# Computed band gap and volume per atom of selected crystals of space group P-3m1 that contain oxygen

Here we collect calculated band gap and volume per atom for 10 crystals of space group P-3m1 that contain oxygen. The calculations used WC and were run in SIESTA 5.4.2. Keep in mind that the mean atomic mass is taken from the formula and is not an outcome of the calculations.

```
crystal,band gap (eV),mean atomic mass (u),volume per atom (Å³)
Au2PtSnO4,0.00,96.47,14.93
ZnAu2SnO4,0.00,80.25,14.07
KBa2Bi3O9,0.00,72.31,16.49
KBa2Nb3O9,0.00,49.10,13.37
HfSiO4,4.43,45.10,22.53
MgZn5O6,1.52,37.27,9.57
SnSiO4,1.29,35.13,22.57
ScAlCu2O4,1.87,32.88,11.31
MgNi2O3,0.40,31.61,9.16
ZrSiO4,4.26,30.55,22.78
```

Crystals with a larger band gap mostly have a lower mean atomic mass, though this is a tendency and not a strict rule. The trend does not hold for HfSiO4 and MgNi2O3. The band gap is 4.43 eV for HfSiO4 and 0.40 eV for MgNi2O3, while the mean atomic mass is 45.10 u and 31.61 u respectively, so the mean atomic mass of HfSiO4 is higher. Averaged over the 3 crystals that contain silicon, the band gap is 3.33 eV. For the remaining crystals the mean is 0.54 eV.

Whether all of these crystals can be made is not something these calculations show, and some of them exist only on paper.